# Boron vacancies in crystals that contain arsenic with their computed outward shift of the neighbours, defect formation energy and maximum shift of a host atom

Listed are 9 boron vacancies in crystals that contain arsenic together with their outward shift of the neighbours, defect formation energy and maximum shift of a host atom. The numbers come from calculations with PET-OMat-S, run in UPET 0.3.1.

| crystal | crystal structure | defect | mean outward shift of neighbours (Å) | defect formation energy (eV) | max. shift of a host atom (Å) |
|---|---|---|---|---|---|
| GaB6As | C2 | B vacancy (site 11 of 12), cell of 31 atoms | -0.179 | 1.682 | 1.12 |
| BAs | zinc blende | B vacancy, cell of 31 atoms | -0.044 | 2.070 | 0.04 |
| AlBAs2 | P-4m2 | B vacancy, cell of 31 atoms | -0.025 | 0.912 | 0.16 |
| AlB5As6 | Pm | B vacancy (site 4 of 5), cell of 23 atoms | -0.005 | 1.482 | 0.18 |
| B2SbAs | R3m | B vacancy (next to 3 As and 1 Sb), cell of 27 atoms | 0.010 | 1.124 | 0.21 |
| GaB5As6 | Pmm2 | B vacancy (site 3 of 3), cell of 23 atoms | 0.029 | 1.779 | 0.07 |
| Ga3BAs4 | P3m1 | B vacancy, cell of 31 atoms | 0.091 | 0.173 | 0.40 |
| GaB2AsN2 | Cm | B vacancy (2-fold site), cell of 35 atoms | 0.356 | 0.491 | 0.45 |
| B2AsN | P-4m2 | B vacancy, cell of 31 atoms | 0.366 | -1.634 | 0.38 |

By and large, the defect formation energy and the outward shift of the neighbours move in opposite directions here: where the defect formation energy is higher, the outward shift of the neighbours is usually smaller. A case that breaks the pattern is the B vacancy in GaB5As6. Its defect formation energy of 1.779 eV is higher than the 0.912 eV of the B vacancy in AlBAs2, and yet its outward shift of the neighbours, at 0.029 Å, is larger than the -0.025 Å of the B vacancy in AlBAs2. At 2.070 eV, the B vacancy in BAs tops the table in defect formation energy, while the B vacancy in B2AsN sits at the bottom with -1.634 eV. Defect energies are given for neutral defects, with atoms exchanged with the pure elements.